I calculated the density of states near the Fermi level and work function of 14 films with (110) faces with r2SCAN, using VASP, and the values are collected below. The crystal structures had been relaxed with LDA before these calculations.

| crystal | crystal structure | film | DOS within 0.2 eV of the Fermi level (states/eV per atom) | work function (eV) |
|---|---|---|---|---|
| HfTiN2(110) | P4/mmm | 4.3 Å | 0.495 | 2.7 |
| TiN(110) | rock salt | 5.9 Å | 0.447 | 3.1 |
| TmZn(110) | CsCl type | 4.9 Å | 1.696 | 3.3 |
| LaAlGe(110) | I4_1md | 7.6 Å | 0.466 | 3.6 |
| W3Si4Ge2(110) | C2/m | 7.6 Å | 0.429 | 4.3 |
| Si2Sn(110) | I4_1/amd | 7.0 Å | 0.366 | 4.3 |
| W2Mo(110) | Cmme | 6.4 Å | 0.885 | 4.3 |
| Al2CuAg(110) | P4mm | 8.0 Å | 0.355 | 4.4 |
| HgPd(110) | P4/mmm | 12.7 Å | 0.252 | 4.4 |
| ZrAl2Ru3(110) | – | 12 Å, Zr at the surface | 0.741 | 4.5 |
| NbAlRu2(110) | Heusler | 8.6 Å | 0.491 | 4.5 |
| AlRu(110) | CsCl type | 8.4 Å | 0.783 | 4.7 |
| FeCoNiPt(110) | P4mm | 3.7 Å | 0.835 | 4.9 |
| AlCo(110) | CsCl type | 9.9 Å | 0.509 | 4.9 |

With a density of states near the Fermi level of 0.495 states/eV per atom for HfTiN2(110) and 0.491 states/eV per atom for NbAlRu2(110), the two are close, yet the work function differs clearly: 2.7 eV against 4.5 eV. Across these crystals, the work function shows no clear dependence on the density of states near the Fermi level.